None of the numbers in this table were measured. They are the band gaps of 7 crystals of space group R3, computed with RPBE in GPAW 26.7.0. The crystal structures used here had been relaxed beforehand with a different method, PBE. The mean atomic mass in the table is not a result of the calculations. It follows directly from the chemical formula.

```
crystal,band gap (eV),mean atomic mass (u)
AlGaIn2Se6,0.000,80
Co3PdSi3Ge,0.000,55
Zr3Sn3N8,1.046,53
Zr3Ge3N8,1.214,43
Si5GeSnC5,1.625,33
Zr3Si3N8,2.485,34
Li2TaSbO6,3.167,41
```

The mean atomic mass and the band gap are broadly linked in an inverse way, in that crystals with a higher mean atomic mass mostly show a smaller band gap. One exception is Li2TaSbO6. Its mean atomic mass of 41 u is higher than the 33 u of Si5GeSnC5, but its band gap, at 3.167 eV, is larger than that of Si5GeSnC5, at 1.625 eV. In the series Zr3Si3N8 2.485 eV, Zr3Ge3N8 1.214 eV, Zr3Sn3N8 1.046 eV, only one element changes, moving down a group of the periodic table, and the band gap falls at every step.